## Crystals of space group Fm-3m that contain chlorine: calculated Poisson's ratio, lattice parameter a and elastic constant C11

Using the unnamed code at the PBEsol level, we have calculated the Poisson's ratio, lattice parameter a and elastic constant C11 of 7 crystals of space group Fm-3m that contain chlorine. The results are collected in the table below.

```json
[
  {"crystal": "Cs2SnCl6", "Poisson's ratio": 0.2657, "a (Å)": 10.36, "C11 (GPa)": 17},
  {"crystal": "Na6MnCl8", "Poisson's ratio": 0.2551, "a (Å)": 11.15, "C11 (GPa)": 45},
  {"crystal": "Rb2WCl6", "Poisson's ratio": 0.2775, "a (Å)": 9.85, "C11 (GPa)": 22},
  {"crystal": "Rb2SnCl6", "Poisson's ratio": 0.2706, "a (Å)": 10.10, "C11 (GPa)": 19},
  {"crystal": "K2WCl6", "Poisson's ratio": 0.2899, "a (Å)": 9.69, "C11 (GPa)": 24},
  {"crystal": "Cs2WCl6", "Poisson's ratio": 0.2794, "a (Å)": 10.14, "C11 (GPa)": 19},
  {"crystal": "K6MnCl8", "Poisson's ratio": 0.2687, "a (Å)": 12.29, "C11 (GPa)": 38}
]
```

In broad terms, the lattice parameter a tends to be smaller where the Poisson's ratio is higher. Cs2WCl6 and Rb2WCl6 run counter to this tendency. The Poisson's ratio of Cs2WCl6 (0.2794) exceeds that of Rb2WCl6 (0.2775), whereas the lattice parameter a of Cs2WCl6 (10.14 Å) is larger than that of Rb2WCl6 (9.85 Å). Along the series K2WCl6 0.2899, Rb2WCl6 0.2775, Cs2WCl6 0.2794, in which a single element is replaced by the one below it in its group, the Poisson's ratio does not change monotonically.